**Computed work function and density of states near the Fermi level for a set of films that contain nickel**

The following table reports calculated work function and density of states near the Fermi level for 11 films that contain nickel. The calculations were made with PW91, and VASP was used throughout. These calculations start from structures that had been relaxed with PBE.

| crystal | crystal structure | film | work function (eV) | DOS within 0.2 eV of the Fermi level (states/eV per atom) |
|---|---|---|---|---|
| Co5Ni2(001) | – | 12 Å, Ni at the surface | 4.8 | 1.313 |
| Fe2Ni(001) | I4/mmm | 5.5 Å | 4.7 | 1.074 |
| CoNiSiGe(010) | Pmn2_1 | 5.3 Å | 4.7 | 1.031 |
| Ni3Sn4(001) | C2/m | 15.3 Å | 4.3 | 0.587 |
| Co2NiSi6(100) | Immm | 7.6 Å | 5.0 | 0.538 |
| NiPtGe2(100) | Pmn2_1 | 7.3 Å | 4.7 | 0.514 |
| NiPtSiGe(010) | P2_1/m | 7.1 Å | 4.7 | 0.440 |
| NiPtSi2(010) | Pmn2_1 | 16.2 Å | 4.9 | 0.412 |
| NiPdSiGe(100) | Pmn2_1 | 7.0 Å | 4.6 | 0.387 |
| CoNiSi4(101) | P4/mmm | 12.4 Å | 5.0 | 0.274 |
| NiSi(110) | Pmmn | 8.9 Å | 4.8 | 0.263 |

The density of states near the Fermi level ranges from 0.263 states/eV per atom for NiSi(110) to 1.313 states/eV per atom for Co5Ni2(001). For the crystals listed, knowledge of the work function gives little indication of the density of states near the Fermi level.